I calculated the distance to the site's neighbours and change in volume per atom for 12 point defects in crystals that contain fluorine with MACE-MPA-0+D3(BJ), using MACE, and put the results in the table below.

| crystal | crystal structure | defect | mean distance to neighbours (Å) | change in volume (%) |
|---|---|---|---|---|
| KBiF6 | P4_2/mcm | Sn-doped, cell of 32 atoms | 2.02 | -1.181 |
| KMgF3 | cubic perovskite | 25% Cu | 2.03 | 1.117 |
| KLi2AgF4 | I-4 | Mg-doped, cell of 32 atoms | 1.98 | -0.769 |
| SrCaF4 | R-3m | Ag-doped, −1.5% biaxial strain in the (0001) plane, cell of 24 atoms | 2.42 | 0.551 |
| NaLi4F5 | I4/mmm | Cd-doped, cell of 50 atoms | 2.22 | 2.551 |
| LiF | I4/mmm | 6.25% O, −1.6% biaxial strain in the (001) plane | 2.02 | 0.764 |
| NiSnF6 | R-3 | In-doped, cell of 32 atoms | 2.09 | -0.591 |
| HfZnF6 | Fm-3m | Al-doped, cell of 32 atoms | 1.85 | -9.230 |
| RbAlF4 | P4/mbm | Cd-doped, cell of 24 atoms | 2.20 | 12.490 |
| KYI2F2 | R3m | Te-doped, cell of 24 atoms | 3.22 | 2.613 |
| Ba2BrClF2 | P4mm | Se-doped, cell of 24 atoms | 3.41 | 1.320 |
| RbMgF3 | cubic perovskite | 25% Sr | 2.79 | 0.811 |

Broadly, the crystals with a larger change in volume per atom are the ones with a larger distance to the site's neighbours, though there are exceptions. It doesn't hold for KMgF3 with 25% Cu and Ag-doped SrCaF4. With 1.117 % against 0.551 %, KMgF3 with 25% Cu has the larger change in volume per atom of the two, yet its distance to the site's neighbours (2.03 Å) is smaller than that of Ag-doped SrCaF4 (2.42 Å). A further case is Cd-doped RbAlF4 versus Se-doped Ba2BrClF2: with 12.490 % against 1.320 %, Cd-doped RbAlF4 has a larger change in volume per atom, but with 2.20 Å against 3.41 Å, its distance to the site's neighbours is smaller. Of all the crystals listed, Cd-doped RbAlF4 has the largest change in volume per atom and Al-doped HfZnF6 the smallest change in volume per atom: 12.490 % and -9.230 %, respectively.